Calculated mean nearest-neighbour distance, lattice parameter b and lattice parameter c of crystals of space group Pmm2 that contain iodine

Below you will find 6 crystals of space group Pmm2 that contain iodine, together with their mean nearest-neighbour distance, lattice parameter b and lattice parameter c. These numbers were calculated using CP2K and PBE+D3. The mean atomic mass in the table is not a result of the calculations. It follows directly from the chemical formula.

| crystal | mean nearest-neighbour distance (Å) | b (Å) | c (Å) | mean atomic mass (u) |
|---|---|---|---|---|
| KNaAgI3 | 3.0672 | 4.521 | 11.672 | 92 |
| SrPbAsI | 2.9525 | 5.002 | 8.464 | 124 |
| KLiAgI3 | 2.9408 | 4.455 | 10.933 | 89 |
| SrPbPI | 2.8948 | 4.837 | 8.537 | 113 |
| KCuAgI3 | 2.8861 | 4.424 | 10.593 | 99 |
| Ca2Mg2As2IBr | 2.7234 | 4.785 | 12.858 | 61 |

Of the crystals in the table, Ca2Mg2As2IBr has the largest lattice parameter c, at 12.858 Å, and SrPbAsI has the smallest, at 8.464 Å. The lattice parameter c and the mean atomic mass tend to move in opposite directions in this table, although not without exception. Compared with KLiAgI3, KNaAgI3 has the larger lattice parameter c (11.672 Å against 10.933 Å), yet its mean atomic mass of 92 u is higher than the 89 u of KLiAgI3.